For 9 films with (110) faces, we calculated the density of states near the Fermi level and mean nearest-neighbour distance with PBEsol as implemented in VASP.

```
crystal       crystal structure                     film  DOS within 0.2 eV of the Fermi level (states/eV per atom)  mean nearest-neighbour distance (Å)
AlGaCo2(110)             P4/mmm                    8.0 Å                                                      0.729                                 2.41
Cr4AlSi(110)                  –   8 Å, Si at the surface                                                      0.851                                 2.34
W(110)                      bcc                   17.9 Å                                                      0.601                                 2.70
Fe3Ni2(110)                C2/m                    7.5 Å                                                      1.107                                 2.33
NbAlRu2(110)            Heusler                    6.5 Å                                                      0.748                                 2.59
InTe(110)                     –  13 Å, In at the surface                                                      0.491                                 3.01
AlCo(110)             CsCl type                   12.0 Å                                                      0.515                                 2.42
Sn(110)                I4_1/amd                    8.2 Å                                                      0.668                                 2.98
ZrAuPd(110)                   –  10 Å, Pd at the surface                                                      0.556                                 2.72
```

Across the table, the density of states near the Fermi level spans from 0.491 states/eV per atom for InTe(110) up to 1.107 states/eV per atom for Fe3Ni2(110). On the whole, the mean nearest-neighbour distance and the density of states near the Fermi level move in opposite directions, with a larger mean nearest-neighbour distance mostly matching a lower density of states near the Fermi level. A departure from this pattern appears for Sn(110) and AlCo(110). The mean nearest-neighbour distance is larger for Sn(110) (2.98 Å) than for AlCo(110) (2.42 Å), yet the density of states near the Fermi level is higher for Sn(110) (0.668 states/eV per atom) than for AlCo(110) (0.515 states/eV per atom). With mean nearest-neighbour distance values of 2.34 Å and 2.33 Å, Cr4AlSi(110) and Fe3Ni2(110) are close in mean nearest-neighbour distance. Their density of states near the Fermi level values, 0.851 states/eV per atom and 1.107 states/eV per atom, are clearly apart.